## The distance to the site's neighbours and density of states near the Fermi level of point defects in crystals that contain cobalt

I ran PBEsol calculations in GPAW for 6 point defects in crystals that contain cobalt, and the table collects the resulting distance to the site's neighbours and density of states near the Fermi level.

| crystal | crystal structure | defect | mean distance to neighbours (Å) | DOS within 0.4 eV of the Fermi level (states/eV per atom) |
|---|---|---|---|---|
| Cs2CoF6 | Fm-3m | Al-doped, cell of 36 atoms | 1.8358 | 0.6 |
| Co3NiSi8 | I4/mmm | 6.25% Ge | 2.3485 | 0.3 |
| ZrCo2 | cubic Laves | 25% Mo | 2.4417 | 1.1 |
| NbCo3 | Cu3Au type | Ta-doped, cell of 32 atoms | 2.5423 | 1.0 |
| Al5Co2NiCu2 | P4mm | 20% Si | 2.6158 | 0.4 |
| Zr2CoNiSi4 | Pm | 25% Hf | 2.9836 | 0.4 |

Here the distance to the site's neighbours and the density of states near the Fermi level appear to go their own ways. The 3 crystals that contain nickel average 0.4 states/eV per atom in density of states near the Fermi level. The remaining ones average 0.9 states/eV per atom. Of all the crystals in the table, ZrCo2 with 25% Mo has the highest density of states near the Fermi level, 1.1 states/eV per atom. The lowest density of states near the Fermi level, 0.3 states/eV per atom, belongs to Co3NiSi8 with 6.25% Ge.